# Band gap and surface energy of films that contain arsenic

The table below lists the band gap and surface energy of 12 films that contain arsenic, all calculated with PBE in CP2K 2026.2.

```json
[
  {"crystal": "TaSiAs(100)", "crystal structure": "P4/nmm", "film": "8.8 Å", "band gap (eV)": 0.000, "surface energy (J/m²)": 1.91},
  {"crystal": "RuAs2(100)", "crystal structure": "Pnnm", "film": "5.5 Å", "band gap (eV)": 0.000, "surface energy (J/m²)": 1.93},
  {"crystal": "BiAsO4(001)", "crystal structure": "I4_1/a", "film": "5.9 Å", "band gap (eV)": 2.391, "surface energy (J/m²)": 0.43},
  {"crystal": "Ti2GaAs3(11-20)", "crystal structure": "P-6m2", "film": "5.4 Å", "band gap (eV)": 0.000, "surface energy (J/m²)": 0.86},
  {"crystal": "NbAs2(100)", "crystal structure": "C2/m", "film": "8.2 Å", "band gap (eV)": 0.000, "surface energy (J/m²)": 1.37},
  {"crystal": "Al3As2N(100)", "crystal structure": "I-4m2", "film": "5.6 Å", "band gap (eV)": 0.000, "surface energy (J/m²)": 0.77},
  {"crystal": "TiAlPdAs(100)", "crystal structure": "Pmn2_1", "film": "5.4 Å", "band gap (eV)": 0.000, "surface energy (J/m²)": 1.18},
  {"crystal": "TaAsP(100)", "crystal structure": "C2/m", "film": "12.1 Å", "band gap (eV)": 0.000, "surface energy (J/m²)": 1.55},
  {"crystal": "K2PdAs2(100)", "crystal structure": "Cmcm", "film": "6.6 Å", "band gap (eV)": 0.438, "surface energy (J/m²)": 0.19},
  {"crystal": "AlBAs2(110)", "crystal structure": "C2/m", "film": "7.0 Å", "band gap (eV)": 0.000, "surface energy (J/m²)": 0.90},
  {"crystal": "Al2GaSbAs2(010)", "crystal structure": "Cm", "film": "8.4 Å", "band gap (eV)": 1.041, "surface energy (J/m²)": 0.57},
  {"crystal": "Al4AsP3(11-20)", "crystal structure": "R3m", "film": "9.8 Å", "band gap (eV)": 0.957, "surface energy (J/m²)": 0.87}
]
```

Of all the crystals in the table, RuAs2(100) has the highest surface energy at 1.93 J/m², while K2PdAs2(100) has the lowest surface energy at 0.19 J/m². If you sort the crystals by band gap, the surface energy generally falls as you go, if not at every single step. Not all crystals follow this pattern. The band gap is larger for Al2GaSbAs2(010) (1.041 eV) than for K2PdAs2(100) (0.438 eV), whereas the surface energy of Al2GaSbAs2(010) (0.57 J/m²) is higher than that of K2PdAs2(100) (0.19 J/m²). Al4AsP3(11-20) and Al3As2N(100) also go against the trend: Al4AsP3(11-20) has the larger band gap (0.957 eV against 0.000 eV), yet its surface energy of 0.87 J/m² is higher than the 0.77 J/m² of Al3As2N(100).